**Maximum atomic spin moment and gap between filled and empty levels of point defects in crystals that contain potassium**

Calculations with B3LYP in VASP gave the maximum atomic spin moment and gap between filled and empty levels of 6 point defects in crystals that contain potassium shown in the table. Structure relaxation was carried out with PBE prior to the calculations reported here.

\begin{tabular}{lrrrr}
\hline
crystal & crystal structure & defect & max. spin moment of an atom (μB) & gap between filled and empty levels (eV) \\
\hline
KSbSe2 & P2/c & Bi-doped, cell of 32 atoms & 0.5 & 1.35 \\
KCl & rock salt & Cl vacancy, cell of 31 atoms & 0.0 & 1.31 \\
K3Au3Sb2 & R-3m & Cd-doped, cell of 32 atoms & 0.0 & 0.39 \\
K3Ta2NbO9 & P-3m1 & Ta vacancy, cell of 29 atoms & 0.9 & 0.00 \\
RbKIBr & P4/mmm & 12.5\% Ba & 0.0 & 0.00 \\
CsKPdBr4 & Pmmm & Pd vacancy, cell of 27 atoms & 0.4 & 2.17 \\
\hline
\end{tabular}

The values of maximum atomic spin moment give no clear indication of gap between filled and empty levels here.